I calculated electron affinity, ionisation energy and band gap for 7 films that contain silicon with PBE0@PBE, using GPAW. The results are collected in the table below. All structures used here had first been relaxed with PBEsol.

```
crystal       crystal structure    film  electron affinity (eV)  ionisation energy (eV)  band gap (eV)
SiGeO4(100)             P-42_1m   6.5 Å                     4.6                    10.3           5.67
SiO2(0001)               P3_121   9.1 Å                     3.7                    10.1           6.40
Y2Si2O7(110)               C2/m   5.4 Å                     1.6                     7.9           6.22
Si3N4(0001)              P6_3/m   4.4 Å                     3.7                     7.1           3.41
MgSiN2(010)              Pna2_1  12.9 Å                     1.8                     6.8           5.03
KAgSiO3(001)               C2/c   5.0 Å                     1.2                     6.0           4.83
SiTe2(110)                I-42d   6.7 Å                     3.6                     5.9           2.26
```

As a rule, the band gap is larger where the ionisation energy is higher, though not in every case. An exception is SiGeO4(100): its ionisation energy (10.3 eV) is higher than that of SiO2(0001) (10.1 eV), yet its band gap (5.67 eV) is smaller than that of SiO2(0001) (6.40 eV). KAgSiO3(001) and SiTe2(110) have nearly the same ionisation energy (6.0 eV and 5.9 eV), but clearly different band gaps: 4.83 eV and 2.26 eV. Averaged over the 4 crystals that contain oxygen, the ionisation energy is 8.6 eV, against 6.6 eV for the remaining ones. The largest value of ionisation energy in this set, 10.3 eV, is that of SiGeO4(100). The smallest, 5.9 eV, is that of SiTe2(110).